### Calculated birefringence, effective hole mass and formation energy for crystals of space group I4/mmm

Each row is one of 7 crystals of space group I4/mmm. The columns give the birefringence, effective hole mass and formation energy. These are calculated values (PBEsol, Quantum ESPRESSO 7.5).

```
crystal,"birefringence, extraordinary less ordinary index",hole mass (mₑ),formation energy (eV/atom)
BaO2,0.072,2.83,-1.96
CaC2,0.278,2.43,0.07
SrO2,0.075,2.32,-1.98
Ca2SiO4,0.009,1.12,-3.06
Li2GeN2,0.484,1.11,-0.17
Li2CN2,0.453,1.11,-0.72
Mg2ZnO3,-0.025,0.83,-2.32
```

- Mg2ZnO3 has the lowest birefringence of all entries. Li2GeN2 has the highest birefringence.
- Crystals with a higher birefringence tend to have a higher formation energy as well.
- The trend is not strict. For SrO2 the birefringence is 0.075, for BaO2 it is 0.072. So SrO2 has the higher birefringence. But the formation energy of SrO2 (−1.98 eV/atom) is lower than that of BaO2 (−1.96 eV/atom).
- 4 crystals in the table contain oxygen. Their mean birefringence is 0.033. For the others, the mean is 0.405.